For 12 sheets that contain indium, the mean nearest-neighbour distance and band gap were calculated with PBEsol using VASP 6.6.1 and are given below.

```json
[
  {"crystal": "InSnSbTe4", "mean nearest-neighbour distance (Å)": 3.0027, "band gap (eV)": 0.274},
  {"crystal": "InSb", "mean nearest-neighbour distance (Å)": 2.9630, "band gap (eV)": 0.000},
  {"crystal": "InSbTe2S", "mean nearest-neighbour distance (Å)": 2.8310, "band gap (eV)": 0.433},
  {"crystal": "InBiBr6", "mean nearest-neighbour distance (Å)": 2.7125, "band gap (eV)": 2.914},
  {"crystal": "InBi2Sb3S9", "mean nearest-neighbour distance (Å)": 2.6612, "band gap (eV)": 0.824},
  {"crystal": "In4Te3S3", "mean nearest-neighbour distance (Å)": 2.6544, "band gap (eV)": 0.000},
  {"crystal": "In4TeS3", "mean nearest-neighbour distance (Å)": 2.5646, "band gap (eV)": 1.831},
  {"crystal": "Ga3In3Se4S2", "mean nearest-neighbour distance (Å)": 2.4597, "band gap (eV)": 1.795},
  {"crystal": "Al3GaIn2S9", "mean nearest-neighbour distance (Å)": 2.3516, "band gap (eV)": 1.675},
  {"crystal": "V3GaIn2Ge3C3", "mean nearest-neighbour distance (Å)": 2.2683, "band gap (eV)": 0.000},
  {"crystal": "V3Ga2InGe3C3", "mean nearest-neighbour distance (Å)": 2.2474, "band gap (eV)": 0.000},
  {"crystal": "InC12", "mean nearest-neighbour distance (Å)": 1.5784, "band gap (eV)": 0.000}
]
```

A similar mean nearest-neighbour distance does not imply a similar band gap: InBiBr6 and InBi2Sb3S9 have 2.7125 Å and 2.6612 Å in the first, but 2.914 eV and 0.824 eV in the second. Within this set, knowing the mean nearest-neighbour distance of a crystal says little about its band gap. Crystals that contain carbon, 3 in this table, reach a mean band gap of 0.000 eV. The remaining crystals have a mean of 1.083 eV.